### Crystals of space group Imm2 that contain germanium: mean nearest-neighbour distance and formation energy

The table lists the mean nearest-neighbour distance and formation energy of 15 crystals of space group Imm2 that contain germanium, calculated with r2SCAN in the unnamed code. Unlike the other columns, the mean atomic mass comes directly from the formula.

| crystal | mean nearest-neighbour distance (Å) | mean atomic mass (u) | formation energy (eV/atom) |
|---|---|---|---|
| Sc2GeTe2Se2 | 2.6978 | 82.2 | -1.127 |
| GeSb2Te2Se2 | 2.6834 | 104.2 | -0.080 |
| Zr3Mn3Ir3SiGe2 | 2.6480 | 99.0 | -0.419 |
| W4SiGe7 | 2.6464 | 106.0 | 0.083 |
| Si2GeSn2 | 2.5098 | 73.2 | 0.138 |
| ZrSi3Ge5Pb | 2.4760 | 74.6 | 0.207 |
| SiGe2Sn | 2.4699 | 73.0 | 0.083 |
| Si5Ge7Sn2 | 2.4262 | 63.3 | 0.052 |
| Li3Co4Ni2Ge3 | 2.3912 | 49.3 | -0.181 |
| Pt4SiGe5 | 2.3758 | 117.2 | 0.000 |
| Si7Ge3 | 2.3737 | 41.4 | 0.010 |
| Si4Ge4PbC | 2.3133 | 62.2 | 0.308 |
| TaSi4Ge4C | 2.2622 | 59.6 | 0.235 |
| SiGeSnPbO8 | 1.8653 | 46.2 | -1.743 |
| Zr2SiGeO8 | 1.8537 | 34.3 | -2.866 |

Sc2GeTe2Se2 has the largest mean nearest-neighbour distance in the table (2.6978 Å) and Zr2SiGeO8 the smallest (1.8537 Å). Crystals with a larger mean nearest-neighbour distance mostly have a higher mean atomic mass as well. The tendency does not hold for Si2GeSn2 and Pt4SiGe5. Although Si2GeSn2 has the larger mean nearest-neighbour distance of the two (2.5098 Å, 2.3758 Å), its mean atomic mass of 73.2 u is lower than the 117.2 u of Pt4SiGe5. Likewise, Sc2GeTe2Se2 and W4SiGe7 do not follow the pattern. Sc2GeTe2Se2 has the larger mean nearest-neighbour distance, 2.6978 Å against 2.6464 Å. Its mean atomic mass, however, is lower than the one obtained for W4SiGe7: 82.2 u compared with 106.0 u.